In this section we compare 7 films with (0001) faces. With PBEsol in SIESTA, we calculate their maximum atomic spin moment and work function, which the table lists. Before these calculations, we relax the crystal structures with PBE.

| crystal | crystal structure | film | max. spin moment of an atom (μB) | work function (eV) |
|---|---|---|---|---|
| Fe2O3(0001) | R-3c | 8.9 Å | 3.64 | 3.80 |
| Fe3Ni2(0001) | – | 8 Å, Fe at the surface | 3.25 | 3.40 |
| Fe2Ni2Ru(0001) | – | 8 Å, Ru at the surface | 2.83 | 3.68 |
| Fe2Ni2W(0001) | – | 8 Å, W at the surface | 2.57 | 3.09 |
| FeCo2(0001) | CdI2 type | 12.3 Å | 2.56 | 4.83 |
| Co(0001) | hcp | 18.1 Å | 1.72 | 4.90 |
| Fe3Re(0001) | P6_3/mmc | 8.1 Å | 1.71 | 5.05 |

- As a rule, the table shows a smaller maximum atomic spin moment for crystals whose work function is larger.
- Fe2O3(0001) does not follow this trend. Its work function is larger than that of Fe2Ni2W(0001) (3.80 eV against 3.09 eV), but its maximum atomic spin moment is larger (3.64 μB against 2.57 μB).
- The maximum atomic spin moment ranges from 1.71 μB for Fe3Re(0001) up to 3.64 μB for Fe2O3(0001).
- With a work function of 4.83 eV for FeCo2(0001) and 4.90 eV for Co(0001), the two crystals are almost equal in this respect, yet the maximum atomic spin moment is 2.56 μB for FeCo2(0001) and 1.72 μB for Co(0001).